Films with (11-20) faces: surface energy, density of states near the Fermi level, work function and net spin moment per atom

Here we collect calculated values of the surface energy, density of states near the Fermi level, work function and net spin moment per atom for 10 films with (11-20) faces. Every value comes from PBEsol calculations run in SIESTA.

```
crystal         crystal structure   film  surface energy (J/m²)  DOS within 0.2 eV of the Fermi level (states/eV per atom)  work function (eV)  net moment per atom (μB)
TaVN2(11-20)                P-6m2  5.7 Å                  3.450                                                      0.523               3.837                       0.1
CrNi3(11-20)                P-6m2  3.7 Å                  3.246                                                      1.657               4.107                       0.4
CoNiCu(11-20)                P3m1  4.9 Å                  2.939                                                      1.154               4.124                       0.8
CoRh(11-20)                  R-3m  6.5 Å                  2.881                                                      1.480               4.230                       1.2
CoCu(11-20)               WC type  7.4 Å                  2.682                                                      1.147               4.335                       0.8
CoPd(11-20)               WC type  9.3 Å                  2.306                                                      1.237               4.376                       1.1
Co3Ge2(11-20)               P-6m2  7.7 Å                  1.838                                                      1.127               4.740                       0.5
CoAg(11-20)               WC type  9.3 Å                  1.420                                                      1.207               4.069                       0.9
NbMnAs2(11-20)              P-3m1  3.4 Å                  1.157                                                      0.500               4.978                       0.9
Mn2TeSe(11-20)                R3m  6.3 Å                  0.475                                                      0.573               4.937                       2.3
```

As a general trend, a crystal with a larger net spin moment per atom tends to have a lower surface energy. One case running against this is CoRh(11-20), whose net spin moment per atom (1.2 μB) exceeds that of Co3Ge2(11-20) (0.5 μB) while its surface energy (2.881 J/m²) is higher than that of Co3Ge2(11-20) (1.838 J/m²). The net spin moment per atom ranges from 0.1 μB for TaVN2(11-20) up to 2.3 μB for Mn2TeSe(11-20).